Each of the 9 films with (100) faces that contain oxygen in the table has its band gap and surface energy from a calculation with PBE, run in VASP.

| crystal | crystal structure | film | band gap (eV) | surface energy (J/m²) |
|---|---|---|---|---|
| TiO2(100) | C2/m | 17.6 Å | 2.73 | 0.73 |
| AlGaTeO6(100) | P-42_1m | 6.9 Å | 1.14 | 1.12 |
| Sr2TiNbO6(100) | I4/m | 8.5 Å | 0.00 | 1.14 |
| CsO2(100) | I4/mmm | 11.2 Å | 0.00 | 0.19 |
| LaLuO3(100) | Pnma | 6.0 Å | 2.98 | 1.00 |
| MgCoO2(100) | Pmn2_1 | 9.8 Å | 0.28 | 0.94 |
| MgZnO2(100) | Ama2 | 4.9 Å | 1.82 | 1.30 |
| BaSn2PbO6(100) | I-42m | 5.8 Å | 1.97 | 0.67 |
| TaVO5(100) | Pmn2_1 | 5.6 Å | 1.55 | 0.48 |

Knowing the surface energy of a crystal here says little about its band gap. MgZnO2(100) has the highest surface energy in the table, 1.30 J/m², and CsO2(100) has the lowest, at 0.19 J/m².